**Table of minimum direct gaps: crystals that contain arsenic**

For 14 crystals that contain arsenic, the minimum direct gaps were calculated with PBEsol+D3(BJ) using VASP 6.6.1, and the table gives the results. Before these calculations, all structures had been relaxed with r2SCAN. Unlike the other columns, the mean atomic mass follows directly from the formula.

```
crystal	structure	mean atomic mass (u)	minimum direct gap (eV)
SrCa2As2	P-3m1	64	1.7
Al4GaAs5	Cm	55	1.6
Ga5AsP4	Imm2	55	1.4
CaBe2As2	P-3m1	42	1.3
Al2GaAs3	P3m1	58	1.1
BeSnAs2	I-42d	69	0.9
GaAlAs2	Cm	62	0.8
AlGaIn2AsP3	Cm	62	0.8
AlInAs2	I-42d	73	0.7
AlGa4As5	Cm	68	0.7
Zn2SiGeAs4	I-4	66	0.6
Ga7As6P	R3	69	0.6
GaIn5AsP5	Pmm2	73	0.4
In5AsP4	Imm2	77	0.3
```

The minimum direct gap ranges from 0.3 eV for In5AsP4 to 1.7 eV for SrCa2As2. Where the mean atomic mass is higher, the minimum direct gap is usually smaller. The tendency fails for SrCa2As2 and CaBe2As2. Although SrCa2As2 has the higher mean atomic mass, 64 u against 42 u, its minimum direct gap of 1.7 eV is larger than the 1.3 eV of CaBe2As2. Likewise, the mean atomic mass of BeSnAs2 is higher than that of Zn2SiGeAs4, 69 u against 66 u, yet the minimum direct gap of BeSnAs2 is larger, 0.9 eV against 0.6 eV. The 4 crystals that contain indium have a mean minimum direct gap of 0.6 eV, the others one of 1.1 eV. Some of these crystals exist only on paper, and calculations of this kind do not show which can be made.